This table collects calculated change in volume per atom and distance to the site's neighbours for 17 point defects in crystals that contain tin. The calculations were carried out in VASP with PBEsol.

```
crystal    crystal structure                                          defect  change in volume (%)  mean distance to neighbours (Å)
Si3Ge9Sn4               P3m1                                          25% In                  −0.3                            2.638
SiSn2C                 P-4m2                      Bi-doped, cell of 32 atoms                   1.2                            2.534
Sn4Se5S3                  Cm                       N-doped, cell of 24 atoms                  −3.5                            2.132
SnC              zinc blende                                         12.5% B                   1.7                            2.202
Li8SnO6                  R-3                                        12.5% Pb                  22.1                            2.345
Si10GeSn                  Cm                                         3.33% P                  −0.6                            2.346
BaSn5                 P6/mmm                                        16.7% Sr                  −0.7                            3.622
Sn2TeS3                 R-3m                      Cl-doped, cell of 24 atoms                  −1.7                            2.809
K2SnAs2S6                P-3                                        16.7% Cl                   6.2                            2.824
SiSnC2                 P-4m2                                           25% N                  −0.9                            2.050
Sn2SeS3                 Imm2                                        12.5% Al                  −2.8                            2.465
Mg4ZrSnO8               P2/m                                        12.5% Bi                   6.4                            2.368
Si2GeSn                 Pmm2  25% B, +1.5% biaxial strain in the (001) plane                  −5.6                            2.142
Si3Sn5                    Cm                                           10% C                  −9.0                            2.286
Cs2SnBr6               Fm-3m                                        16.7% Se                  −3.1                            2.572
Si5GeSnC5                 Cm                      Sb-doped, cell of 36 atoms                   2.4                            2.120
ZrNiSn          half-Heusler                                          25% Cu                   1.0                            2.664
```

I could not find a clear connection between the distance to the site's neighbours and the change in volume per atom in these results.